How crystals with the rutile structure compare: minimum direct gaps

We calculated the minimum direct gaps of 6 crystals with the rutile structure. The method was PBEsol, and the program was Quantum ESPRESSO. The results fill the table below. The structures themselves were not relaxed here. That was done before, with PBE. The mean atomic mass is simply worked out from the chemical formula, not from the calculations.

```
crystal  minimum direct gap (eV)  mean atomic mass (u)
CO2                         0.70                 14.67
BeF2                        8.55                 15.67
SiO2                        5.02                 20.03
MgF2                        6.70                 20.77
TiO2                        1.81                 26.62
ZnF2                        3.37                 34.46
```

The minimum direct gap ranges from 0.70 eV for CO2 up to 8.55 eV for BeF2. In this set, the minimum direct gap does not track the mean atomic mass. The two seem unrelated. The 3 crystals that contain oxygen have a mean minimum direct gap of 2.51 eV. The others average 6.21 eV.